The 9 films with (110) faces that contain germanium considered here were each calculated with HSE06, using VASP, and their electron affinity and ionisation energy are collected in the table. The geometries were taken from an earlier relaxation with PBE.

| crystal | crystal structure | film | electron affinity (eV) | ionisation energy (eV) |
|---|---|---|---|---|
| SiGe(110) | zinc blende | 11.9 Å, H-capped | 3.2 | 4.87 |
| Ge(110) | diamond | 18.3 Å, H-capped | 3.7 | 4.67 |
| SiGeO4(110) | C222_1 | 5.1 Å | 3.8 | 9.77 |
| SiGeSn2(110) | Imm2 | 12.4 Å, H-capped | 3.8 | 4.97 |
| ZnGeP2(110) | I-42d | 3.9 Å | 4.1 | 6.18 |
| GeSe2(110) | I-42d | 8.5 Å | 4.4 | 6.81 |
| Ge2N2O(110) | Imm2 | 5.9 Å | 4.7 | 7.31 |
| In2Ge2O7(110) | C2/m | 16.0 Å | 5.5 | 8.59 |
| GeSnO4(110) | I4_1md | 9.4 Å | 6.1 | 9.32 |

With an electron affinity of 6.1 eV, GeSnO4(110) stands at the top of the set. SiGe(110) stands at the bottom, with 3.2 eV. On the whole, a larger electron affinity is accompanied by a higher ionisation energy. One departure from the trend concerns Ge2N2O(110) and SiGeO4(110). With 4.7 eV against 3.8 eV, Ge2N2O(110) has the larger electron affinity, but its ionisation energy (7.31 eV) is lower than that of SiGeO4(110) (9.77 eV).